## Computed density of states near the Fermi level and lattice parameter a in crystals of space group Pmm2 that contain antimony

This table gives calculated values of the density of states near the Fermi level and lattice parameter a for 9 crystals of space group Pmm2 that contain antimony. The calculations used PBE as implemented in Quantum ESPRESSO.

```
crystal,DOS within 0.2 eV of the Fermi level (states/eV per atom),a (Å)
InBSbP,0.47,3.2449
In3Au3Sb2,0.45,4.9551
In3Ag3Sb2,0.41,4.7452
GaBSbP,0.38,3.3096
AlGaSbN,0.32,3.2954
Ag3Sb,0.30,3.2106
AlBSbP,0.30,3.4957
AlIn3Sb3N,0.21,4.3041
InSbAsP,0.19,4.1156
```

Among these crystals, the lattice parameter a is largest for In3Au3Sb2 and smallest for Ag3Sb, at 4.9551 Å and 3.2106 Å respectively. The density of states near the Fermi level does not follow the lattice parameter a in any clear way for these crystals. InBSbP and Ag3Sb have nearly the same lattice parameter a (3.2449 Å and 3.2106 Å) but clearly different values of the density of states near the Fermi level: 0.47 states/eV per atom and 0.30 states/eV per atom. The series AlBSbP 3.4957 Å, GaBSbP 3.3096 Å, InBSbP 3.2449 Å differs only in one element, taken from successive rows of the same group. The lattice parameter a falls with each step.